**Calculated surface energy, work function and mean nearest-neighbour distance across films that contain titanium**

The table below lists the surface energy, work function and mean nearest-neighbour distance of 12 films that contain titanium, all calculated with LDA in CP2K.

```
crystal       crystal structure    film  surface energy (J/m²)  work function (eV)  mean nearest-neighbour distance (Å)
Ti2CO(11-20)               R-3m   4.5 Å                  3.268                3.63                                 2.05
TiSi(100)                  Pnma   9.6 Å                  2.766                3.14                                 2.42
TiMo(010)                  Cmmm   4.6 Å                  2.682                5.05                                 2.60
Ti2AlMo(110)            Heusler   8.9 Å                  2.415                4.68                                 2.62
Ti4CN(100)                I-4m2   8.3 Å                  2.229                3.62                                 2.02
Ti2N(001)              I4_1/amd   4.4 Å                  2.177                3.60                                 2.06
TiCu2(001)                 Cmcm   6.5 Å                  2.000                4.74                                 2.53
TiAg(110)                P4/nmm   8.1 Å                  1.985                4.24                                 2.75
TiN(001)              rock salt   8.4 Å                  1.821                3.12                                 2.01
TiGe2(010)                 Fddd   4.3 Å                  1.771                4.68                                 2.58
Ti5VN6(100)                C2/m  12.6 Å                  1.571                3.33                                 2.02
Ti2SiGe(100)               C2/m   8.7 Å                  1.359                3.91                                 2.58
```

- Of all entries, TiMo(010) has the largest work function at 5.05 eV, and TiN(001) has the smallest work function at 3.12 eV.
- In most cases, the crystals with a larger work function also show a larger mean nearest-neighbour distance.
- Exceptions exist. Take Ti4CN(100): its work function, 3.62 eV, is larger than that of TiSi(100), 3.14 eV. Yet its mean nearest-neighbour distance, 2.02 Å, is smaller than that of TiSi(100), 2.42 Å.
- On average, the work function is 3.42 eV for the 4 crystals that contain nitrogen, and 4.26 eV for the others.